### Calculated maximum atomic spin moment, degree of spin polarisation near the Fermi level and volume per atom for crystals of three elements

Here are 8 crystals of three elements. For each one we give the maximum atomic spin moment, degree of spin polarisation near the Fermi level and volume per atom, calculated with PBEsol in GPAW.

| crystal | structure | max. spin moment of an atom (μB) | degree of spin polarisation (%) | volume per atom (Å³) |
|---|---|---|---|---|
| Co2NiCu | Cmmm | 1.65 | 72 | 10.705 |
| MnInO3 | P6_3/mmc | 3.34 | 17 | 11.528 |
| ZnCuO2 | P-4m2 | 0.47 | 32 | 11.543 |
| InCo2Ni | Cmmm | 1.22 | 75 | 12.676 |
| Co2PdPt | Pmmm | 1.87 | 69 | 12.874 |
| VPF | Cmmm | 1.93 | 61 | 14.273 |
| FePd2Pt | F-43m | 3.17 | 17 | 14.336 |
| InCoAu | P6_3/mmc | 0.74 | 48 | 15.743 |

The volume per atom spans a range from 10.705 Å³ for Co2NiCu to 15.743 Å³ for InCoAu. The volume per atom and the degree of spin polarisation near the Fermi level do not follow each other in any clear way in this set. A similar volume per atom does not mean a similar degree of spin polarisation near the Fermi level. VPF and FePd2Pt show this: 14.273 Å³ and 14.336 Å³ for the volume per atom, but 61 % and 17 % for the degree of spin polarisation near the Fermi level.